Here we list defect formation energy and outward shift of the neighbours for 13 point defects in crystals that contain silver. The calculations used r2SCAN and were run in the unnamed plane-wave code.

| crystal | crystal structure | defect | defect formation energy (eV) | mean outward shift of neighbours (Å) |
|---|---|---|---|---|
| Ta2Ag | Cmmm | Ta vacancy (14-fold site), cell of 35 atoms | 2.55 | −0.05 |
| ScAgGe | P-62m | Ag-on-Ge antisite (next to 3 Ag and 6 Sc), cell of 27 atoms | 2.26 | 0.04 |
| Cu2AgAsS4 | I-42m | S-on-As antisite, cell of 40 atoms | 2.24 | 0.04 |
| RbAgF3 | cubic perovskite | Ag vacancy, cell of 34 atoms | 2.09 | 0.21 |
| In3Cu8Ag | R3m | In vacancy (next to 3 Ag, 12 Cu and 1 In), cell of 35 atoms | 1.68 | −0.06 |
| Cu5AgSn2 | Pmm2 | Sn vacancy (site 1 of 2), cell of 31 atoms | 1.43 | −0.13 |
| Ga2Ag2Te3S | C2 | Ag vacancy, cell of 31 atoms | 0.79 | −0.17 |
| Mg2ZnAg | Heusler | Zn-on-Mg antisite, cell of 32 atoms | 0.40 | −0.08 |
| AgAu3 | R-3m | Au vacancy (site 1 of 4), cell of 31 atoms | 0.39 | −0.03 |
| Ga2Ag9Sn | P-3m1 | Sn-on-Ga antisite, cell of 36 atoms | 0.11 | 0.05 |
| In5AgSe4S4 | P-42m | S-on-Se antisite, cell of 28 atoms | −0.09 | −0.04 |
| In4CuAg | I422 | Ag-on-Cu antisite, cell of 24 atoms | −0.16 | 0.07 |
| MgAg2GeTe4 | I-42m | Mg-on-Ag antisite, cell of 32 atoms | −1.25 | 0.02 |

The outward shift of the neighbours does not follow the defect formation energy in any clear way in these data. The defect formation energy is highest for the Ta vacancy in Ta2Ag and lowest for the Mg-on-Ag antisite in MgAg2GeTe4. The values are 2.55 eV and −1.25 eV. All defects carry no charge. Atoms are exchanged with the pure elements when computing the energies.